Formation energy and mean nearest-neighbour distance for a set of crystals of four elements

Values of formation energy and mean nearest-neighbour distance for 15 crystals of four elements are given below. They were calculated with SIESTA at the PBEsol+D3(BJ) level.

| crystal | structure | formation energy (eV/atom) | mean nearest-neighbour distance (Å) |
|---|---|---|---|
| NaAgAu2F8 | I422 | -1.3936 | 2.04 |
| CdCu2SnSe4 | I-4 | -0.1938 | 2.44 |
| Al4GaAs3N2 | I-4m2 | -0.4704 | 2.21 |
| MgCdS2O8 | Amm2 | -1.7028 | 1.61 |
| Sb2As2Te5Se | Pm | -0.0720 | 2.87 |
| Ga4SbAs2P | Amm2 | -0.2040 | 2.42 |
| Na4Mg2SeS3 | Fmm2 | -1.2138 | 2.62 |
| AlGaInN3 | Cm | -0.8722 | 1.94 |
| GaH3NF3 | Aem2 | -1.7376 | 1.47 |
| Rb2KAsF6 | Fm-3m | -2.7795 | 2.31 |
| Zn2Al3InO8 | Cm | -2.3656 | 1.91 |
| Ga2In2TeSe3 | Pm | -0.4160 | 2.53 |
| K5AuAsP | P6_3mc | -0.4650 | 2.89 |
| InH3NF3 | Aem2 | -1.6412 | 1.53 |
| Na4Mg2Se3S | Fmm2 | -1.1207 | 2.65 |

The mean nearest-neighbour distance ranges from 1.47 Å for GaH3NF3 to 2.89 Å for K5AuAsP. Crystals with a higher formation energy mostly have a larger mean nearest-neighbour distance as well. The tendency does not hold for Ga4SbAs2P and Na4Mg2Se3S. Here Ga4SbAs2P has the higher formation energy, -0.2040 eV/atom against -1.1207 eV/atom, but a smaller mean nearest-neighbour distance, 2.42 Å against 2.65 Å. Al4GaAs3N2 and K5AuAsP have nearly the same formation energy, -0.4704 eV/atom and -0.4650 eV/atom. Their mean nearest-neighbour distances differ clearly: 2.21 Å against 2.89 Å. The calculations say nothing about whether each crystal can be made. Some of them exist only on paper.